Crystals of three elements: elastic constant C33, elastic constant C13, elastic constant C12 and longitudinal speed of sound

The table below lists the elastic constant C33, elastic constant C13, elastic constant C12 and longitudinal speed of sound of 9 crystals of three elements, as calculated with r2SCAN+rVV10 in the unnamed plane-wave code.

```
crystal           C33 (GPa)  C13 (GPa)  C12 (GPa)  longitudinal speed of sound (km/s)
Ca4P2O (I4/mmm)         135      32.28       21.8                                 7.1
Ca4Bi2O (I4/mmm)         91      27.00       25.4                                 4.3
WPbSe4 (I4_1/a)          33      30.00       36.0                                 2.6
InCuSe2 (I-42d)          83      55.94       55.7                                 4.1
AgAu3O2 (R-3m)          109      82.05       73.1                                 2.9
YSc2N3 (P-3m1)          415      93.16      101.4                                 9.0
YIn2N3 (P-3m1)          335      96.79      113.5                                 6.4
MgGeO3 (R-3)            318      90.48      147.7                                 8.2
InBO3 (R-3c)            202     124.02      148.5                                 7.2
```

A tendency can be seen for the elastic constant C33 to be higher in those crystals whose longitudinal speed of sound is higher. The tendency does not hold for InBO3 and YIn2N3. With a longitudinal speed of sound of 7.2 km/s, InBO3 exceeds YIn2N3 (6.4 km/s) in this respect, but its elastic constant C33 of 202 GPa is lower than that of YIn2N3, which is 335 GPa. The highest longitudinal speed of sound in the table belongs to YSc2N3 (9.0 km/s), the lowest to WPbSe4 (2.6 km/s).